Crystals that contain indium, with densities of states near the Fermi level

Given below are densities of states near the Fermi level of 8 crystals that contain indium, as calculated with r2SCAN+rVV10 using VASP. Relaxation of the structures was done earlier, with r2SCAN, a different method. The mean atomic mass is given by the chemical formula alone and was not calculated.

```
crystal     structure  DOS within 0.2 eV of the Fermi level (states/eV per atom)  mean atomic mass (u)
InAgAu2          Amm2                                                       0.30                 154.2
InAg             R-3m                                                       0.35                 111.3
In4BiSbP2          Cm                                                       0.05                 106.5
La2MgInAg4     P4/mmm                                                       0.68                 106.1
In2O            Pn-3m                                                       0.41                  81.9
In2Ni3Cu3        Pmm2                                                       0.50                  74.5
InFe6Si          R-3m                                                       0.57                  59.7
In2CuSnO6       P-6m2                                                       0.10                  50.8
```

Knowing the mean atomic mass of a crystal here says little about its density of states near the Fermi level. A close match in mean atomic mass is found for In4BiSbP2 and La2MgInAg4, at 106.5 u and 106.1 u. In density of states near the Fermi level they are clearly apart, at 0.05 states/eV per atom and 0.68 states/eV per atom. La2MgInAg4 has the highest density of states near the Fermi level in the table, at 0.68 states/eV per atom. In4BiSbP2 has the lowest, at 0.05 states/eV per atom.